**Crystals of three elements: Debye temperature, volume per atom and minimum optical phonon frequency**

The table lists Debye temperature, volume per atom and minimum optical phonon frequency for 19 crystals of three elements, calculated with LDA in VASP 6.6.1.

| crystal | structure | elastic Debye temperature (K) | volume per atom (Å³) | min. optical phonon at Γ (cm⁻¹) |
|---|---|---|---|---|
| InAlSb2 | P-4m2 | 235.4 | 31.1 | 48.05 |
| InPS4 | I-4 | 242.3 | 22.6 | 84.22 |
| NaMoS3 | cubic perovskite | 369.5 | 20.2 | −58.55 |
| CaClF | P4/nmm | 435.6 | 15.9 | 155.88 |
| ZrMoSi2 | Pmm2 | 426.1 | 15.8 | 165.18 |
| TiMoSi2 | Pmmm | 525.1 | 13.8 | −109.34 |
| KZnF3 | cubic perovskite | 444.2 | 12.6 | 128.90 |
| V3Al3N8 | P-6 | 525.0 | 12.2 | 81.34 |
| HfGeO4 | I-4m2 | 427.4 | 12.0 | 148.75 |
| TaSi2C3 | I-4m2 | 525.4 | 11.4 | 147.56 |
| TiSiC2 | P3m1 | 688.1 | 11.3 | 204.45 |
| VGaO4 | Cmcm | 540.8 | 11.1 | 151.63 |
| Si7PbC8 | P3m1 | 855.9 | 11.0 | 60.12 |
| TiSi2C3 | I-4m2 | 729.1 | 11.0 | 211.86 |
| TaNbN2 | Pmm2 | 688.2 | 10.5 | 211.21 |
| Mg4HgO5 | Immm | 548.6 | 10.2 | −84.44 |
| CaMg4O5 | Immm | 865.7 | 9.9 | 154.03 |
| HfSiO4 | Cmmm | 671.8 | 9.9 | 137.60 |
| WMoN2 | Pmm2 | 573.0 | 9.9 | 118.14 |

No crystal here exceeds the Debye temperature of CaMg4O5, which is 865.7 K, and none falls below that of InAlSb2, which is 235.4 K. In most pairs, the crystal with the larger volume per atom has the lower Debye temperature. Compare Si7PbC8 with WMoN2. With 11.0 Å³, Si7PbC8 has a larger volume per atom than WMoN2 (9.9 Å³), and still its Debye temperature of 855.9 K is higher than that of WMoN2, which is 573.0 K. Averaged over the 4 crystals that contain carbon, the Debye temperature is 699.6 K, against 501.2 K for the rest. VGaO4 and Si7PbC8 have nearly the same volume per atom (11.1 Å³ and 11.0 Å³) but clearly different Debye temperatures: 540.8 K and 855.9 K. Negative values in the phonon table should be read as imaginary frequencies. If one appears, the structure as set up here is not stable.